Maximum zone-centre phonon frequency without LO shift and minimum optical phonon frequency of selected crystals that contain germanium

For 7 crystals that contain germanium, the maximum zone-centre phonon frequency without LO shift and minimum optical phonon frequency given below were computed with UPET 0.3.1 at the PET-OMat-S level. Unlike the other columns, the mean atomic mass is determined by the formula alone and not by the calculations.

| crystal | max. phonon at Γ, no LO shift (cm⁻¹) | mean atomic mass (u) | min. optical phonon at Γ (cm⁻¹) |
|---|---|---|---|
| BaNi2SiGe (I4mm) | 350 | 71.1 | 19.7 |
| HfGe2Sn (P-4m2) | 209 | 110.6 | 37.1 |
| CdGeP2 (I-42d) | 364 | 61.7 | 62.1 |
| Ti2Mo2Si3Ge (Pm) | 414 | 55.6 | 82.9 |
| Si6Ge7Sn (R3) | 391 | 56.8 | 85.1 |
| NaRhGe3 (I4mm) | 227 | 68.8 | 85.2 |
| MgIr2Ge (Heusler) | 333 | 120.3 | 138.7 |

With some exceptions, the crystals with a higher mean atomic mass show a lower maximum zone-centre phonon frequency without LO shift. This tendency is not without exceptions. Although BaNi2SiGe has the higher mean atomic mass (71.1 u against 68.8 u for NaRhGe3), its maximum zone-centre phonon frequency without LO shift of 350 cm⁻¹ is higher than that of NaRhGe3, 227 cm⁻¹.